### Volume per atom, formation energy and maximum atomic spin moment for a set of crystals of space group Pmmn

This data set holds 6 crystals of space group Pmmn with their volume per atom, formation energy and maximum atomic spin moment, all calculated with PBEsol using VASP 6.6.1.

| crystal | volume per atom (Å³) | formation energy (eV/atom) | max. spin moment of an atom (μB) |
|---|---|---|---|
| NaV2O5 | 12.234 | -2.41 | 0.5 |
| CrAl2N3 | 8.379 | -1.08 | 2.2 |
| CoPdSi2 | 12.504 | -0.51 | 0.4 |
| FeNi3 | 10.575 | -0.06 | 2.7 |
| FeNi | 10.793 | 0.00 | 2.5 |
| CrFeTe2 | 19.156 | 0.08 | 2.9 |

In most pairs of crystals, the one with the larger maximum atomic spin moment also had the higher formation energy. NaV2O5 and CoPdSi2 did not fit this. The maximum atomic spin moment of NaV2O5 was larger (0.5 μB against 0.4 μB), but its formation energy, -2.41 eV/atom, was lower than the -0.51 eV/atom of CoPdSi2. Averaged over the 3 crystals that contain iron, the formation energy was 0.01 eV/atom. For the remaining crystals the mean was -1.33 eV/atom.